Crystals that contain hafnium: computed density of states near the Fermi level and Fermi velocity

Using Elk at the LDA level, we obtain the density of states near the Fermi level and Fermi velocity of 11 crystals that contain hafnium, listed in the table. The structures come from a prior relaxation with PBEsol. These calculations do not show whether all of these crystals can be made, and some of them exist only on paper.

```
crystal  structure  DOS within 0.2 eV of the Fermi level (states/eV per atom)  mean Fermi velocity (×10⁵ m/s)
HfTaCN        P3m1                                                      0.670                           3.222
HfInAu2    Heusler                                                      0.317                           7.895
ZrHf     CsCl type                                                      1.689                           4.114
ZrHfCN      P4/mmm                                                      0.236                           8.453
HfTiN2      P4/mmm                                                      0.395                           7.586
HfGe     rock salt                                                      0.263                           4.846
HfSi     rock salt                                                      0.266                           4.449
HfCrCN        P3m1                                                      0.409                           3.099
Hf2W          Fmmm                                                      1.359                           3.588
HfPtSi2       Pmmm                                                      0.506                           5.646
ZrHf       WC type                                                      0.936                           2.961
```

- Among the crystals, ZrHf (CsCl type) reaches the highest density of states near the Fermi level with 1.689 states/eV per atom, while ZrHfCN shows the lowest density of states near the Fermi level with 0.236 states/eV per atom.
- The density of states near the Fermi level and the Fermi velocity tend to run in opposite directions: where the density of states near the Fermi level is higher, the Fermi velocity is usually lower.
- ZrHf (CsCl type) departs from this tendency. Its density of states near the Fermi level is higher than that of HfCrCN (1.689 states/eV per atom against 0.409 states/eV per atom), but its Fermi velocity is higher (4.114 ×10⁵ m/s against 3.099 ×10⁵ m/s).
- The 3 crystals that contain zirconium have a mean density of states near the Fermi level of 0.954 states/eV per atom, and the others have one of 0.523 states/eV per atom.